## Table of elastic constant C11, Young's modulus, c-axis Drude plasma energy and elastic constant C12, crystals of space group R3m

Listed: elastic constant C11, Young's modulus, c-axis Drude plasma energy and elastic constant C12 of 9 crystals of space group R3m. All values were calculated with r2SCAN in the unnamed plane-wave code.

| crystal | C11 (GPa) | Young's modulus (GPa) | c-axis Drude plasma energy (eV) | C12 (GPa) |
|---|---|---|---|---|
| WMoGe | 272.43 | 133 | 3.371 | 138.4 |
| NbVCS | 270.15 | 227 | 2.311 | 48.4 |
| TaSiC2 | 417.67 | 271 | 3.725 | 117.2 |
| TiNbMoC2 | 469.15 | 351 | 4.194 | 100.5 |
| HfVMoC2 | 444.29 | 357 | 3.801 | 111.9 |
| ZrVWC2 | 436.29 | 358 | 4.255 | 108.4 |
| WMoC | 516.88 | 360 | 5.347 | 184.5 |
| TaNbMoC2 | 496.92 | 380 | 6.461 | 142.3 |
| TaVWC2 | 499.83 | 397 | 6.605 | 146.9 |

C-axis Drude plasma energy: maximum for TaVWC2 (6.605 eV), minimum for NbVCS (2.311 eV). A tendency is seen for the Young's modulus to be higher in crystals whose c-axis Drude plasma energy is higher. WMoGe and NbVCS run against this. WMoGe has the higher c-axis Drude plasma energy (3.371 eV against 2.311 eV), but its Young's modulus, 133 GPa, is lower than the 227 GPa of NbVCS. The 3 crystals that contain tantalum have a mean c-axis Drude plasma energy of 5.597 eV, the others one of 3.880 eV.